## Table of density, volume per atom and formation energy for crystals of space group C2/c

For each of 20 crystals of space group C2/c, the table gives the density, volume per atom and formation energy as calculated with SevenNet-0 in SevenNet.

```
crystal,density (g/cm³),volume per atom (Å³),formation energy (eV/atom)
Pd4B3,9.46,11.5,-0.1003
Fe4B3,7.02,8.6,-0.3708
Sr2InPd2,6.32,26.4,-0.6694
CO2,3.07,7.9,-0.8108
AgAsO3,4.92,15.6,-0.8617
Pb2TeO5,8.34,15.5,-1.1809
BaCuAgO2,6.17,18.4,-1.2823
Zr2CN,6.79,12.8,-1.3418
Sc3InN4,5.39,11.8,-1.4254
SnO2,5.00,16.7,-1.4301
Li2PbO2,5.57,15.1,-1.4495
Na3I2Cl,3.22,30.8,-1.5277
GeO2,3.47,16.7,-1.6381
Na3ICl2,2.74,27.0,-1.6826
CuSi2SnO6,4.19,13.2,-2.0092
CaZnSi2O6,3.70,11.6,-2.6549
Li2ZrO3,4.04,10.5,-2.7132
ScInSi2O7,4.08,12.1,-2.7460
SiO2,2.11,15.8,-2.8430
LuScSi2O7,4.77,12.3,-3.2571
```

There is no clear trend linking the density to the volume per atom in these results. I compute the density as mean atomic mass over volume per atom. For masses in u and volumes in Å³, the factor 1.6605 converts the result to g/cm³. In this set, Na3I2Cl has the largest volume per atom and CO2 the smallest volume per atom, with values of 30.8 Å³ and 7.9 Å³.